## Computed elastic constant C11 and Poisson's ratio for crystals of space group Fm-3m that contain tungsten

This table gathers elastic constant C11 and Poisson's ratio for 12 crystals of space group Fm-3m that contain tungsten. All of them came from PBEsol calculations run in VASP.

```
crystal   C11 (GPa)  Poisson's ratio
Tl2WCl6        29.0           0.3163
Au7W          206.1           0.4463
NbW3          493.5           0.3042
Ca2ZnWO6      254.1           0.3515
Ba2ZnWO6      197.7           0.3091
InW3          256.4           0.4094
Ba2NiWO6      228.9           0.2831
Ba2CdWO6      223.1           0.3133
Ba2CaWO6      250.7           0.2714
Rb2WCl6        22.4           0.2779
NiW3          289.7           0.4324
Rh7W          483.6           0.2580
```

Among these crystals, Au7W had the highest Poisson's ratio, at 0.4463, and Rh7W the lowest, at 0.2580. There was no obvious pattern connecting the elastic constant C11 to the Poisson's ratio in this set. Similar elastic constants C11 did not mean similar Poisson's ratios: Ca2ZnWO6 and Ba2CaWO6 had 254.1 GPa and 250.7 GPa, but 0.3515 and 0.2714.